Listed below are the electronic permittivity, band gap and mean nearest-neighbour distance of 7 crystals that contain scandium, as calculated using PBEsol and the VASP code.

```
crystal    structure  electronic relative permittivity  band gap (eV)  mean nearest-neighbour distance (Å)
ScAl2BiO6         R3                              5.34            2.9                               1.9553
Sc2Si2O7        C2/m                              3.60            4.4                               1.7151
ScAl3O6        P-3m1                              3.70            4.1                               1.8930
YScAlInO6         R3                              4.49            3.4                               1.9931
ScB3N4          P3m1                              7.16            1.5                               1.6193
ScOF            R-3m                              3.98            4.4                               2.1541
ScGaIn2N4      P-42m                              7.11            1.3                               2.0343
```

For most of the crystals, a higher electronic permittivity goes together with a smaller band gap. One departure from the trend involves ScB3N4 and ScGaIn2N4: ScB3N4 has the higher electronic permittivity of the two (7.16 versus 7.11) but the larger band gap (1.5 eV versus 1.3 eV).